Scope: 8 crystals of three elements. Quantities: volume per atom and minimum direct gap. All were calculated with PBE in GPAW 26.7.0.

```json
[
  {"crystal": "GaAl3N4 (P-43m)", "volume per atom (Å³)": 11.1, "minimum direct gap (eV)": 3.23},
  {"crystal": "MgTi2O5 (Cmc2_1)", "volume per atom (Å³)": 11.7, "minimum direct gap (eV)": 2.83},
  {"crystal": "LuScO3 (P3m1)", "volume per atom (Å³)": 12.2, "minimum direct gap (eV)": 3.89},
  {"crystal": "ZrSnO3 (cubic perovskite)", "volume per atom (Å³)": 14.4, "minimum direct gap (eV)": 1.77},
  {"crystal": "LiBeAs (P6_3/mmc)", "volume per atom (Å³)": 15.7, "minimum direct gap (eV)": 1.84},
  {"crystal": "Zn2SeS (P-4m2)", "volume per atom (Å³)": 21.8, "minimum direct gap (eV)": 1.50},
  {"crystal": "SnAs2S4 (Pnma)", "volume per atom (Å³)": 23.5, "minimum direct gap (eV)": 0.76},
  {"crystal": "ZrHf2O6 (C222)", "volume per atom (Å³)": 25.3, "minimum direct gap (eV)": 4.64}
]
```

ZrHf2O6 has the largest minimum direct gap in the table, at 4.64 eV. SnAs2S4 has the smallest, at 0.76 eV. The volume per atom does not follow the minimum direct gap in any clear way in this set.

PBE usually gives volumes slightly larger than measured. Densities are therefore slightly too low.